Crystals of two elements: calculated minimum direct gaps

The table lists the minimum direct gaps of 9 crystals of two elements, calculated with HSE03 in the unnamed code. Relaxation of the structures had been carried out beforehand with PBE. Mean atomic masses were determined from the formulae and are not outputs of the calculations.

```
crystal    structure  minimum direct gap (eV)  mean atomic mass (u)
SnC      zinc blende                     1.24                  65.4
Ge3N4         P6_3/m                     3.07                  39.1
GeO2            C2/m                     3.10                  34.9
TiO2            C2/m                     4.25                  26.6
Sb2O3           Fdd2                     4.43                  58.3
HfO2        fluorite                     5.13                  70.2
MgO        rock salt                     5.98                  20.2
HfO2          Pca2_1                     6.06                  70.2
CO2         P4_12_12                     8.77                  14.7
```

- A clear connection between the minimum direct gap and the mean atomic mass is not apparent in these data.
- Although the minimum direct gap is almost equal for MgO and HfO2 (Pca2_1) (5.98 eV against 6.06 eV), the mean atomic mass differs clearly, at 20.2 u and 70.2 u.
- Values of the minimum direct gap range from 1.24 eV for SnC to 8.77 eV for CO2.